Below are calculated band gap, surface energy and electron affinity for 7 films that contain indium. The method throughout is PBEsol, and the code is the unnamed code.

| crystal | crystal structure | film | band gap (eV) | surface energy (J/m²) | electron affinity (eV) |
|---|---|---|---|---|---|
| ScAlIn2N4(010) | Cm | 3.4 Å | 1.751 | 1.35 | 3.0 |
| ScInSe2(11-20) | R3m | 5.7 Å | 0.816 | 0.60 | 4.0 |
| Ga2In3As5(100) | Imm2 | 8.4 Å | 1.000 | 0.57 | 4.0 |
| In5Sb2AsP2(11-20) | R3m | 8.7 Å | 0.888 | 0.45 | 4.0 |
| InCu3O2(0001) | R-3m | 13.0 Å | 0.259 | 0.09 | 4.0 |
| In3AsPN(11-20) | P3m1 | 6.0 Å | 0.506 | 0.56 | 4.5 |
| In2S3(11-20) | R-3c | 13.1 Å | 0.470 | 0.55 | 5.7 |

Where the band gap is larger, the surface energy is usually higher too. An exception to watch for is In5Sb2AsP2(11-20). Its band gap of 0.888 eV is above the 0.506 eV of In3AsPN(11-20), and still its surface energy (0.45 J/m²) is lower than that of In3AsPN(11-20) (0.56 J/m²). No crystal in the table has a band gap above that of ScAlIn2N4(010) (1.751 eV) or below that of InCu3O2(0001) (0.259 eV).